The table lists formation energy and volume per atom for 11 crystals that contain titanium, calculated with PBEsol in VASP 6.6.1. Mean atomic masses are fixed by the formulas and need no calculation.

<table>
<tr><th>crystal</th><th>formation energy (eV/atom)</th><th>mean atomic mass (u)</th><th>volume per atom (Å³)</th></tr>
<tr><td>Ba2SrZrTi2O9 (P-3m1)</td><td>-3.31</td><td>46</td><td>12.97</td></tr>
<tr><td>Hf2TiNbO8 (Pmmm)</td><td>-3.23</td><td>52</td><td>11.73</td></tr>
<tr><td>TiNbO4 (P4/mmm)</td><td>-2.74</td><td>34</td><td>9.63</td></tr>
<tr><td>Hf5TiC2N4 (P-3m1)</td><td>-1.66</td><td>85</td><td>11.28</td></tr>
<tr><td>TiNbN2 (R-3m)</td><td>-1.60</td><td>42</td><td>9.90</td></tr>
<tr><td>ZrTiNb2N4 (R3m)</td><td>-1.58</td><td>48</td><td>10.52</td></tr>
<tr><td>TiAl3N4 (Pm)</td><td>-1.38</td><td>23</td><td>10.91</td></tr>
<tr><td>Ti10SiGe5 (Amm2)</td><td>-0.78</td><td>54</td><td>15.56</td></tr>
<tr><td>TiV3Co2Pd2Si4 (Pm)</td><td>-0.67</td><td>54</td><td>12.84</td></tr>
<tr><td>TiNbPb2Se6 (P-3m1)</td><td>-0.61</td><td>103</td><td>24.01</td></tr>
<tr><td>TiCo6Si2Ge4 (P-6m2)</td><td>-0.48</td><td>58</td><td>12.10</td></tr>
</table>

The mean atomic mass is mostly higher where the volume per atom is larger. Against this tendency, the volume per atom of Ba2SrZrTi2O9 exceeds that of Hf5TiC2N4 (12.97 Å³ against 11.28 Å³), while its mean atomic mass is lower: 46 u against 85 u. Volume per atom ranges from 9.63 Å³ for TiNbO4 to 24.01 Å³ for TiNbPb2Se6.